Density of states near the Fermi level and maximum shift of a host atom in a set of point defects in crystals that contain rhodium

This section reports calculated values of the density of states near the Fermi level and maximum shift of a host atom for 11 point defects in crystals that contain rhodium. All calculations were carried out in VASP at the r2SCAN level.

```
crystal     crystal structure                                                defect  DOS within 0.4 eV of the Fermi level (states/eV per atom)  max. shift of a host atom (Å)
Al2CoRh                P4/mmm                          Co vacancy, cell of 31 atoms                                                      0.257                          0.048
LiAl2Rh               Heusler                   Al-on-Rh antisite, cell of 32 atoms                                                      0.295                          0.094
Al2Rh                  P4/mmm                     Rh interstitial, cell of 25 atoms                                                      0.307                          0.111
Li2GaRh                 F-43m  Li vacancy (next to 4 Ga and 4 Li), cell of 31 atoms                                                      0.317                          0.253
Rh2As            antifluorite                   As-on-Rh antisite, cell of 24 atoms                                                      0.319                          0.132
LaRhSi3                  I4mm     Rh-on-Si antisite (5-fold site), cell of 25 atoms                                                      0.322                          0.082
Al3NiRh2                P-3m1            Al vacancy (8-fold site), cell of 35 atoms                                                      0.479                          0.038
Ti2Ga2PtRh              P-6m2                   Ga-on-Ti antisite, cell of 36 atoms                                                      0.582                          0.107
RhO2                 P4_2/mnm                           O vacancy, cell of 23 atoms                                                      0.597                          0.066
TiRh3              Cu3Au type                          Rh vacancy, cell of 31 atoms                                                      0.870                          0.021
BaRh2             cubic Laves                      C interstitial, cell of 25 atoms                                                      1.004                          0.205
```

The maximum shift of a host atom and the density of states near the Fermi level do not appear to be related in any systematic way for these crystals.